**Poisson's ratio, mean nearest-neighbour distance and entropy at 298 K of crystals of space group P-4m2**

In this table, 12 crystals of space group P-4m2 appear with their Poisson's ratio, mean nearest-neighbour distance and entropy at 298 K. None of the numbers were measured. All were calculated with PBEsol in VASP 6.6.1.

| crystal | Poisson's ratio | mean nearest-neighbour distance (Å) | entropy at 298 K (J/(K·mol of atoms)) |
|---|---|---|---|
| HgCdSe2 | 0.3716 | 2.6446 | 46 |
| MgCd3S4 | 0.3684 | 2.4958 | 34 |
| In2PN | 0.3278 | 2.2944 | 29 |
| InBAs2 | 0.2756 | 2.2721 | 29 |
| AlGa2InAs4 | 0.2651 | 2.4820 | 33 |
| ZrTiNi2Sn2 | 0.2640 | 2.5795 | 30 |
| GaAl3As4 | 0.2632 | 2.4581 | 29 |
| GaAlN2 | 0.2590 | 1.9083 | 13 |
| YScNi2Bi2 | 0.2490 | 2.7099 | 36 |
| Li2ZnCdAs2 | 0.2285 | 2.6059 | 32 |
| Si7Ge | 0.2268 | 2.3600 | 21 |
| SiGe3 | 0.2103 | 2.4167 | 29 |

At the top end of the entropy at 298 K range stands HgCdSe2 with 46 J/(K·mol of atoms). The bottom end is GaAlN2 with 13 J/(K·mol of atoms). Sorting by mean nearest-neighbour distance brings out a trend: the entropy at 298 K is mostly higher where the mean nearest-neighbour distance is larger, even if not in every case. For ZrTiNi2Sn2 and AlGa2InAs4 the tendency is reversed: mean nearest-neighbour distance 2.5795 Å against 2.4820 Å, entropy at 298 K 30 J/(K·mol of atoms) against 33 J/(K·mol of atoms), so ZrTiNi2Sn2 has the larger mean nearest-neighbour distance but the lower entropy at 298 K. With a mean nearest-neighbour distance of 2.6059 Å against 2.4958 Å for MgCd3S4, Li2ZnCdAs2 has the larger mean nearest-neighbour distance of the two. Here too the tendency fails, since the entropy at 298 K of Li2ZnCdAs2 (32 J/(K·mol of atoms)) is lower than that of MgCd3S4 (34 J/(K·mol of atoms)). A mean entropy at 298 K of 37 J/(K·mol of atoms) is found for the 3 crystals that contain cadmium, and one of 28 J/(K·mol of atoms) for all others.